**Results for point defects in crystals that contain aluminium: density of states near the Fermi level, distance to the site's neighbours and change in volume per atom**

Below are the density of states near the Fermi level, distance to the site's neighbours and change in volume per atom of 15 point defects in crystals that contain aluminium. None of these values is measured: each was calculated with HSE06, using the unnamed plane-wave code.

```
crystal      crystal structure                      defect  DOS within 0.4 eV of the Fermi level (states/eV per atom)  mean distance to neighbours (Å)  change in volume (%)
AlPd                     P2_13  Sn-doped, cell of 32 atoms                                                      0.182                           2.6847                   1.7
TaAl3                   I4/mmm  Hg-doped, cell of 36 atoms                                                      0.158                           2.8629                   1.3
AlAs                 NiAs type  Cd-doped, cell of 48 atoms                                                      0.207                           2.7567                   1.2
TiAl3               Cu3Au type  Hf-doped, cell of 32 atoms                                                      0.435                           2.8431                   1.2
Al5Mo                     R-3c  Hg-doped, cell of 48 atoms                                                      0.181                           2.8451                   1.0
Nb4Al3                  P6/mmm  Hf-doped, cell of 28 atoms                                                      0.600                           3.0755                   0.9
Nb2Al3Cu              P6_3/mmc                      25% Pd                                                      0.261                           2.5120                   0.8
Ti4AlRu5                P4/mmm                       5% Hf                                                      0.181                           2.8479                   0.7
Nb2AlMo2C3            P6_3/mmc                    16.7% Cd                                                      0.315                           3.0305                   0.6
AlRu                 CsCl type                     3.7% As                                                      0.547                           2.7625                   0.6
Ti2AlC                P6_3/mmc  Nb-doped, cell of 32 atoms                                                      0.273                           2.1367                   0.3
ZrAl2Ga                 I4/mmm  Zn-doped, cell of 36 atoms                                                      0.274                           2.9226                   0.1
NbAl3                   I4/mmm  Ni-doped, cell of 36 atoms                                                      0.277                           2.7799                  -0.5
Al2Cu                   I4/mcm                      25% Li                                                      0.247                           2.9383                  -0.5
Al6Ni3PtRu2             P4/mmm  Fe-doped, cell of 48 atoms                                                      0.242                           2.6819                  -0.6
```

The distance to the site's neighbours ranges from 2.1367 Å for Nb-doped Ti2AlC to 3.0755 Å for Hf-doped Nb4Al3. In this table there is no clear relation between the distance to the site's neighbours and the density of states near the Fermi level. The mean distance to the site's neighbours is 2.6092 Å among the 3 crystals that contain titanium and 2.8211 Å among the remainder.